**The maximum gap near the Fermi level and maximum atomic spin moment of point defects in crystals that contain carbon**

Here the calculated maximum gap near the Fermi level and maximum atomic spin moment are shown for 7 point defects in crystals that contain carbon. The values come from PBE calculations carried out in the unnamed code.

```
crystal	crystal structure	defect	max. gap near the Fermi level (eV)	max. spin moment of an atom (μB)
Na2MgC2O6	R-3	N-doped, cell of 44 atoms	2.824	0.34
GeC	wurtzite	Co-doped, cell of 48 atoms	1.056	0.62
GeC7	P-43m	H interstitial, cell of 65 atoms	1.010	0.24
SiC	P6_3mc	C interstitial, cell of 73 atoms	0.906	0.22
C	diamond	C interstitial, cell of 33 atoms	0.894	0.25
HfSiC2	Cm	Nb-doped, −1.5% biaxial strain in the (11-20) plane, cell of 32 atoms	0.695	0.08
TiSiC2	Cm	As-doped, cell of 40 atoms	0.535	0.09
```

Of the crystals in the table, N-doped Na2MgC2O6 has the largest maximum gap near the Fermi level, at 2.824 eV, and As-doped TiSiC2 has the smallest, at 0.535 eV. Across most of the table, the crystals with a larger maximum gap near the Fermi level are also the ones with a larger maximum atomic spin moment. This does not hold for N-doped Na2MgC2O6 and Co-doped GeC. Although N-doped Na2MgC2O6 has the larger maximum gap near the Fermi level of the two (2.824 eV against 1.056 eV), its maximum atomic spin moment is smaller, at 0.34 μB against 0.62 μB. Taken together, the 3 crystals in the table that contain silicon have a mean maximum gap near the Fermi level of 0.712 eV. For the other crystals, the mean is 1.446 eV.